## Young's modulus, elastic constant C11 and elastic constant C33 across a set of crystals of space group I-4m2

Here are the Young's modulus, elastic constant C11 and elastic constant C33 I got for 17 crystals of space group I-4m2. All values were calculated in MACE with MACE-MPA-0.

```
crystal     Young's modulus (GPa)  C11 (GPa)  C33 (GPa)
WMoB2                       535.5        657     594.18
MnMoB2                      455.0        452     564.58
ZrHfSi2O8                   251.0        367     458.99
Hf4CN                       231.1        322     221.48
NbSi2BiO8                   165.7        273     413.17
TaAl2Ir                     159.9        267     253.89
LaTaSiGeO8                  125.7        262     437.94
AlIn2N3                     159.2        233     196.76
LaFePtSi2                   170.8        216     149.40
TiTaO4                       57.6        209     108.71
FeCoPd2                     157.3        207     241.50
ErCoAgB2                     77.0        201     225.75
ScBS3                       123.2        185     166.13
CaLiNiP2                    139.0        168     159.97
Si9Pb                        85.6        129     107.54
In5AsP4                      71.1        108      87.47
Cs2INO8                      12.7         20      18.61
```

WMoB2 had the highest elastic constant C33 in the table (594.18 GPa), and Cs2INO8 had the lowest elastic constant C33 (18.61 GPa). There was a general tendency for a higher elastic constant C11 to go with a higher elastic constant C33. Hf4CN and LaTaSiGeO8 did not fit this. The elastic constant C11 of Hf4CN was higher (322 GPa against 262 GPa), but its elastic constant C33 was lower, 221.48 GPa against 437.94 GPa.